This data set lists the change in volume per atom and distance to the site's neighbours of 19 point defects in crystals that contain nickel. All values were calculated with MACE-MPA-0 in MACE 0.3.16.

| crystal | crystal structure | defect | change in volume (%) | mean distance to neighbours (Å) |
|---|---|---|---|---|
| Al5Ni3 | P4/mmm | 8.33% Au | 2.438 | 2.814 |
| ZrNiP2 | P4/nmm | S-doped, cell of 32 atoms | 0.181 | 2.697 |
| In5Ni6Cu | Pmm2 | 10% Pb | 0.829 | 2.634 |
| ScNi3 | Cu3Au type | 16.7% Co | 0.176 | 2.626 |
| Ni2Pt | P-3m1 | 12.5% Al | 0.931 | 2.622 |
| Fe3CoNiPd | Amm2 | 16.7% Pt | 0.113 | 2.618 |
| Co3Ni4Cu3 | P3m1 | 25% Pd | 5.514 | 2.617 |
| Ni2Pd | CdI2 type | 25% Co | -3.210 | 2.593 |
| Ni3Si | R-3m | 8.33% Au, +1.2% biaxial strain in the (111) plane | 2.776 | 2.575 |
| CoNiCu2 | Cm | Ir-doped, cell of 24 atoms | 1.567 | 2.566 |
| FeNi | Cmmm | Ru-doped, cell of 36 atoms | 0.575 | 2.553 |
| NiPdSi2 | P2_1/m | 25% Ga | 2.500 | 2.550 |
| Fe2Ni9Pt | Cmmm | 11.1% Al | 1.844 | 2.548 |
| CoNiCu | P3m1 | 11.1% Fe | 0.556 | 2.523 |
| MnFe2Ni2 | I4mm | 10% Co | -0.134 | 2.521 |
| Ni7Cu | Fm-3m | Al-doped, cell of 32 atoms | 0.365 | 2.518 |
| ScNi5 | P6/mmm | 6.67% Mn | 1.292 | 2.439 |
| NiO | R-3m | Bi-doped, −3% biaxial strain in the (0001) plane, cell of 28 atoms | 3.521 | 2.282 |
| ZrNi2Si2 | I4/mmm | Fe-doped, cell of 25 atoms | 0.136 | 2.238 |

There is no discernible trend connecting distance to the site's neighbours with change in volume per atom in this set. The 3 crystals that contain palladium have a mean change in volume per atom of -0.199 %. For the remaining entries the mean is 1.410 %. Ni2Pt with 12.5% Al and Co3Ni4Cu3 with 25% Pd have nearly the same distance to the site's neighbours (2.622 Å and 2.617 Å) but clearly different values of change in volume per atom (0.931 % and 5.514 %).